# Formation energy and maximum atomic spin moment for a set of crystals of space group Immm

Calculations with PBE, carried out in VASP 6.6.1, give the formation energy and maximum atomic spin moment of the 11 crystals of space group Immm listed below. Unlike the other columns, the mean atomic mass is not calculated but follows directly from the formula.

```
crystal,formation energy (eV/atom),mean atomic mass (u),max. spin moment of an atom (μB)
Sc3Ni4Si2Ge2,-0.825,51.9,0.0
Ti6Al16Fe7,-0.374,38.3,1.1
YCr2Fe10,0.000,57.8,2.4
Y9V8Fe2Ge10,-0.532,70.5,0.1
Mn2Ni3,-0.029,57.2,3.3
Co4Pd,0.048,68.4,1.8
Li2CuO2,-1.410,21.9,0.5
V9Co4NiSi8,-0.505,44.4,0.0
Ti4Cr2AlSn4,-0.093,72.5,2.6
Zr12Mn5Bi,-0.074,87.7,0.2
Sc5Ni4Si6,-0.856,41.9,0.0
```

At one end of the range lies Co4Pd, with a formation energy of 0.048 eV/atom. At the other lies Li2CuO2, with -1.410 eV/atom. A tendency can be seen for the formation energy to be higher in crystals whose maximum atomic spin moment is larger.

Compared with V9Co4NiSi8, Li2CuO2 has the larger maximum atomic spin moment (0.5 μB against 0.0 μB). Even so, its formation energy is lower: -1.410 eV/atom against -0.505 eV/atom. The 3 crystals that contain silicon have a mean formation energy of -0.729 eV/atom, the others one of -0.308 eV/atom.